Each row gives mean nearest-neighbour distance and surface energy for one of 16 films with (100) faces. The values come from PBE calculations in VASP.

<table>
<tr><th>crystal</th><th>crystal structure</th><th>film</th><th>mean nearest-neighbour distance (Å)</th><th>surface energy (J/m²)</th></tr>
<tr><td>AlB2N3(100)</td><td>I-4m2</td><td>6.8 Å</td><td>1.60</td><td>2.01</td></tr>
<tr><td>Al2O3(100)</td><td>C2/m</td><td>5.8 Å</td><td>1.80</td><td>0.56</td></tr>
<tr><td>HfTiO4(100)</td><td>I-4m2</td><td>5.9 Å</td><td>1.90</td><td>0.73</td></tr>
<tr><td>PdPtF8(100)</td><td>C2</td><td>13.5 Å</td><td>1.92</td><td>0.41</td></tr>
<tr><td>LaAlO3(100)</td><td>I4/mcm</td><td>8.1 Å</td><td>1.98</td><td>1.16</td></tr>
<tr><td>LiAuO(100)</td><td>I4/mmm</td><td>13.8 Å</td><td>1.99</td><td>1.60</td></tr>
<tr><td>HfO2(100)</td><td>rutile</td><td>12.1 Å</td><td>2.03</td><td>1.23</td></tr>
<tr><td>MgPbO2(100)</td><td>P4/nmm</td><td>4.8 Å</td><td>2.06</td><td>1.04</td></tr>
<tr><td>AlNi2As(100)</td><td>Pmn2_1</td><td>7.0 Å</td><td>2.34</td><td>1.38</td></tr>
<tr><td>RuGeS(100)</td><td>Pmn2_1</td><td>4.5 Å</td><td>2.34</td><td>1.35</td></tr>
<tr><td>Al2InP3(100)</td><td>Imm2</td><td>8.0 Å</td><td>2.38</td><td>0.75</td></tr>
<tr><td>GaIn2AsP2(100)</td><td>Imm2</td><td>4.2 Å</td><td>2.42</td><td>0.44</td></tr>
<tr><td>AlCo(100)</td><td>Pmmn</td><td>8.0 Å</td><td>2.43</td><td>1.92</td></tr>
<tr><td>LaIr2As2(100)</td><td>P4/nmm</td><td>4.3 Å</td><td>2.55</td><td>0.93</td></tr>
<tr><td>Cd3Se2S(100)</td><td>Imm2</td><td>8.6 Å</td><td>2.56</td><td>0.28</td></tr>
<tr><td>La4BiSb(100)</td><td>I4mm</td><td>7.0 Å</td><td>3.32</td><td>0.77</td></tr>
</table>

La4BiSb(100) has the largest mean nearest-neighbour distance in the table, at 3.32 Å. AlB2N3(100) has the smallest, at 1.60 Å. Knowing the surface energy of a crystal here says little about its mean nearest-neighbour distance.